With r2SCAN in the unnamed plane-wave code, we calculate the formation energy, minimum direct gap and mean nearest-neighbour distance of 11 crystals of space group C2/m that contain oxygen and list them below.

| crystal | formation energy (eV/atom) | minimum direct gap (eV) | mean nearest-neighbour distance (Å) |
|---|---|---|---|
| GaInAu2O4 | -1.22 | 0.44 | 2.039 |
| GaInAg2O4 | -1.30 | 1.28 | 2.046 |
| BaMg2Hg3O6 | -1.66 | 2.49 | 2.060 |
| Ca2Ge3O8 | -2.36 | 4.23 | 1.938 |
| BaW2O6 | -2.55 | 1.67 | 1.987 |
| MgV2O6 | -2.66 | 3.13 | 1.732 |
| AlWO4 | -2.71 | 1.45 | 1.897 |
| MgTiO3 | -3.18 | 3.32 | 1.895 |
| LaNbO4 | -3.27 | 4.07 | 1.993 |
| Ca2LaTaO6 | -3.34 | 4.15 | 2.102 |
| Sc2O3 | -3.79 | 4.50 | 2.032 |

On the whole, the crystals with the higher formation energy have the smaller minimum direct gap. Compare Ca2Ge3O8 and AlWO4. The formation energy of Ca2Ge3O8 is higher, -2.36 eV/atom against -2.71 eV/atom, but its minimum direct gap is larger: 4.23 eV against 1.45 eV. Compare MgV2O6 and AlWO4. Their formation energy nearly matches (-2.66 eV/atom, -2.71 eV/atom), while the minimum direct gap clearly differs (3.13 eV, 1.45 eV). Sc2O3 has the largest minimum direct gap in the table, 4.50 eV, and GaInAu2O4 has the smallest minimum direct gap, 0.44 eV.